The table below lists minimum direct gap, density and effective hole mass for 16 crystals that contain bismuth, calculated with LAK in VASP 6.6.1. Mean atomic mass is taken from the formula and is not an output of the calculations.

\begin{tabular}{lrrrrr}
\hline
crystal & structure & minimum direct gap (eV) & density (g/cm³) & mean atomic mass (u) & hole mass (mₑ) \\
\hline
CaMg2BiP & P3m1 & 1.13 & 4.19 & 66 & 0.2 \\
Sr2TaBiO6 & R-3 & 3.06 & 7.20 & 66 & 0.5 \\
ScBiO3 & P3m1 & 2.07 & 7.29 & 60 & 0.5 \\
Bi2SeO2 & I4/mmm & 1.74 & 8.98 & 106 & 0.6 \\
La2ScBiO6 & Fm-3m & 0.68 & 6.58 & 63 & 0.6 \\
SrTiBi2O6 & R32 & 0.99 & 6.40 & 65 & 0.6 \\
TaRuBi & half-Heusler & 0.97 & 12.72 & 164 & 0.7 \\
BiPO4 & Cmcm & 4.69 & 6.19 & 51 & 0.8 \\
Ba2BiSbO6 & C2/m & 3.57 & 7.25 & 70 & 0.8 \\
BiPSe4 & Cmcm & 0.89 & 4.69 & 93 & 1.0 \\
LiV4BiO12 & P-1 & 1.97 & 4.63 & 34 & 1.2 \\
BiPS4 & Cmcm & 1.88 & 3.73 & 61 & 1.3 \\
CuBiO2 & Immm & 1.06 & 7.28 & 76 & 1.5 \\
KHf2BiO6 & I-42m & 2.91 & 8.51 & 70 & 1.6 \\
ScBiO3 & R3m & 2.04 & 6.65 & 60 & 2.6 \\
Sn2Bi2O7 & Fd-3m & 3.66 & 8.32 & 70 & 3.5 \\
\hline
\end{tabular}

Values of effective hole mass range from 0.2 mₑ for CaMg2BiP to 3.5 mₑ for Sn2Bi2O7. Across these crystals, minimum direct gap and effective hole mass vary without a clear connection. A similar minimum direct gap does not mean a similar effective hole mass: ScBiO3 (P3m1) and ScBiO3 (R3m) have 2.07 eV and 2.04 eV, but 0.5 mₑ and 2.6 mₑ.